## Calculated density, maximum zone-centre phonon frequency without LO shift and minimum optical phonon frequency for crystals that contain silicon

Calculations with MACE-MPA-0 in MACE 0.3.16 provide the density, maximum zone-centre phonon frequency without LO shift and minimum optical phonon frequency of 12 crystals that contain silicon, which are given in the table below.

```
crystal        structure  density (g/cm³)  max. phonon at Γ, no LO shift (cm⁻¹)  min. optical phonon at Γ (cm⁻¹)
W3Si5Ge             Fmm2            10.24                                   394                            119.7
ZrTi2MoSi4            Pm             5.36                                   391                            120.7
Zr2TiNiSi4            Pm             5.40                                   362                             91.9
Si2Ge2PbC           Imm2             5.37                                   675                             49.6
NdFeAuSi3          P-6m2             8.06                                   408                            -66.7
ZrPdSi             P-62m             7.54                                   318                            102.3
HfSi2SnO8          I-4m2             6.06                                   963                            136.1
Ba6SiSnO10         I-42m             5.66                                   819                            -68.4
Si6GeC5             P31m             3.41                                   700                            163.2
HfSiO4              Cmmm             7.35                                   834                            145.2
CoMoSi      half-Heusler             7.07                                   287                            223.2
Ti3WSi4               Pm             6.33                                   425                            108.9
```

The density is highest for W3Si5Ge, at 10.24 g/cm³, and lowest for Si6GeC5, at 3.41 g/cm³. Sorting the crystals by maximum zone-centre phonon frequency without LO shift gives no recognizable order in the density. The maximum zone-centre phonon frequency without LO shift of W3Si5Ge, 394 cm⁻¹, lies close to that of ZrTi2MoSi4, 391 cm⁻¹. The density, however, is 10.24 g/cm³ for W3Si5Ge and 5.36 g/cm³ for ZrTi2MoSi4.

Where the table gives a negative phonon frequency, the frequency is in fact imaginary, and the structure as given is therefore not stable.